### Calculated densities of states near the Fermi level for crystals of space group I4/mmm

Calculated densities of states near the Fermi level for 9 crystals of space group I4/mmm are tabulated here. Method: PBE, program: GPAW 26.7.0. Before these runs, all structures were relaxed using PBEsol. Unlike the other columns, the mean atomic mass needs no calculation: the formula fixes it.

| crystal | DOS within 0.2 eV of the Fermi level (states/eV per atom) | mean atomic mass (u) |
|---|---|---|
| BaNi2As2 | 0.7 | 80.9 |
| BaFe2As2 | 0.6 | 79.8 |
| ZrH2 | 0.2 | 31.1 |
| HfTa2NbC4 | 0.3 | 85.2 |
| TlNi2Se2 | 0.9 | 95.9 |
| Al7Ni | 0.3 | 30.9 |
| K2PdF4 | 0.2 | 37.2 |
| CaNi2P2 | 0.4 | 43.9 |
| ZrZn3 | 0.4 | 71.8 |

Mean density of states near the Fermi level: 0.6 states/eV per atom for the 4 crystals that contain nickel, 0.3 states/eV per atom for the rest. Where the density of states near the Fermi level is higher, the mean atomic mass is higher in most cases. Not every pair follows this. For BaFe2As2 the density of states near the Fermi level is 0.6 states/eV per atom, for HfTa2NbC4 it is 0.3 states/eV per atom, yet the mean atomic mass of BaFe2As2, at 79.8 u, is lower than the 85.2 u of HfTa2NbC4.